### Oxygen interstitials and their maximum gap near the Fermi level and defect formation energy

The table lists maximum gap near the Fermi level and defect formation energy for 15 oxygen interstitials. All values were calculated with PBE in VASP.

| crystal | crystal structure | defect | max. gap near the Fermi level (eV) | defect formation energy (eV) |
|---|---|---|---|---|
| LiBC | P6_3/mmc | O interstitial, cell of 55 atoms | 0.80 | -0.18 |
| CaH2 | Pnma | O interstitial, cell of 49 atoms | 3.11 | -3.61 |
| NaLiO | P6_3/mmc | O interstitial, cell of 25 atoms | 3.34 | -0.35 |
| MgZn2Cd3O6 | P3m1 | O interstitial, cell of 37 atoms | 0.28 | 0.99 |
| Ti3Se2O4 | C2 | O interstitial, cell of 28 atoms | 1.07 | -2.80 |
| Sc2O3 | C2/m | O interstitial, cell of 31 atoms | 3.56 | 1.50 |
| Ge2N2O | Cmc2_1 | O interstitial, cell of 31 atoms | 2.01 | 0.98 |
| Al2GaInN4 | Pm | O interstitial, cell of 33 atoms | 1.69 | 0.36 |
| Mg2TiGeO6 | R3 | O interstitial, cell of 41 atoms | 2.86 | 1.83 |
| SiC | P6_3mc | O interstitial, −0.75% biaxial strain in the (0001) plane, cell of 33 atoms | 1.64 | 1.31 |
| Mg6SbAs3 | Cm | O interstitial, cell of 31 atoms | 0.59 | -3.16 |
| BaSrTi2O6 | Amm2 | O interstitial, cell of 31 atoms | 2.01 | 1.63 |
| TiGeO4 | P-42_1m | O interstitial, cell of 25 atoms | 1.96 | 1.98 |
| CuAg3I4 | P-43m | O interstitial, cell of 33 atoms | 0.92 | 0.78 |
| Se | P3_121 | O interstitial, cell of 28 atoms | 0.95 | -0.32 |

In this table, defect formation energy and maximum gap near the Fermi level show no clear relation. The O interstitial in Sc2O3 and the O interstitial in MgZn2Cd3O6 mark the two ends of the range in maximum gap near the Fermi level, with 3.56 eV and 0.28 eV.